## Table of work function, surface energy and mean nearest-neighbour distance for films that contain niobium

The table lists the work function, surface energy and mean nearest-neighbour distance of 12 films that contain niobium, calculated with PBEsol in the unnamed code.

| crystal | crystal structure | film | work function (eV) | surface energy (J/m²) | mean nearest-neighbour distance (Å) |
|---|---|---|---|---|---|
| Nb4O5(001) | P4_2/nmc | 7.2 Å | 4.095 | 2.139 | 2.037 |
| TaNbN(11-20) | P3m1 | 6.2 Å | 3.683 | 2.990 | 2.071 |
| Hf2Ti2NbN5(010) | Imm2 | 8.8 Å | 2.681 | 1.557 | 2.121 |
| TiNb2N3(010) | Cmcm | 22.9 Å | 3.719 | 2.422 | 2.143 |
| HfTaNbC3(110) | I4mm | 4.5 Å | 3.314 | 1.993 | 2.169 |
| NbNi4P2(001) | P4_2/mnm | 8.8 Å | 4.783 | 2.366 | 2.254 |
| Nb2AlC(10-10) | P6_3/mmc | 8.0 Å | 4.195 | 3.073 | 2.281 |
| Nb3S4(0001) | P6_3/m | 6.7 Å | 4.427 | 1.200 | 2.384 |
| TiNbAl2Ru4(10-10) | R-3m | 6.2 Å | 4.296 | 3.008 | 2.498 |
| NbMoAs2(10-10) | P-3m1 | 11.5 Å | 4.622 | 1.566 | 2.507 |
| TaNb(010) | Cmmm | 4.6 Å | 4.613 | 2.474 | 2.688 |
| Nb7Ru(100) | I4/mmm | 11.4 Å | 4.481 | 2.508 | 2.724 |

The mean nearest-neighbour distance tends to be larger where the work function is larger. One exception: Nb4O5(001) has a larger work function than HfTaNbC3(110) (4.095 eV against 3.314 eV), while its mean nearest-neighbour distance is smaller (2.037 Å against 2.169 Å). The largest mean nearest-neighbour distance belongs to Nb7Ru(100), the smallest to Nb4O5(001).